Here are formation energy and volume per atom for 12 crystals that contain titanium. All values come from MACE-MPA-0 calculations run in MACE.

| crystal | formation energy (eV/atom) | volume per atom (Å³) |
|---|---|---|
| TiGe3O8 (P-43m) | −1.688 | 9.33 |
| TiO2 (fluorite) | −2.933 | 9.40 |
| Ti2CN (R-3m) | −1.368 | 9.81 |
| Ti2ZnCuO6 (R3) | −2.302 | 10.59 |
| TiNiSi (Pnma) | −0.846 | 13.27 |
| ZrTiO4 (I-4m2) | −3.325 | 13.41 |
| TiCoSiGe (Pmn2_1) | −0.392 | 13.55 |
| TiNiPd2Si4 (Pm) | −0.469 | 14.32 |
| TiCu2AgW (I4mm) | 0.218 | 14.91 |
| Ti3AlB (Pm-3m) | −0.395 | 15.11 |
| ZrTiCu2 (P4mm) | −0.083 | 16.09 |
| Ti4CoIr3Sb4 (P-43m) | −0.702 | 18.97 |

Volume per atom and formation energy tend to go up together here: where the volume per atom is larger, the formation energy is mostly higher as well. Not every pair follows it. For ZrTiO4 the volume per atom is 13.41 Å³ and for TiGe3O8 it is 9.33 Å³, but the formation energy of ZrTiO4 (−3.325 eV/atom) is lower than that of TiGe3O8 (−1.688 eV/atom). Likewise for Ti4CoIr3Sb4 and TiCoSiGe: with 18.97 Å³ against 13.55 Å³, Ti4CoIr3Sb4 has the larger volume per atom, yet Ti4CoIr3Sb4 is the one whose formation energy is lower (−0.702 eV/atom vs. −0.392 eV/atom). The volume per atom of TiNiSi (13.27 Å³) is almost that of ZrTiO4 (13.41 Å³), while the formation energy is −0.846 eV/atom for TiNiSi and −3.325 eV/atom for ZrTiO4.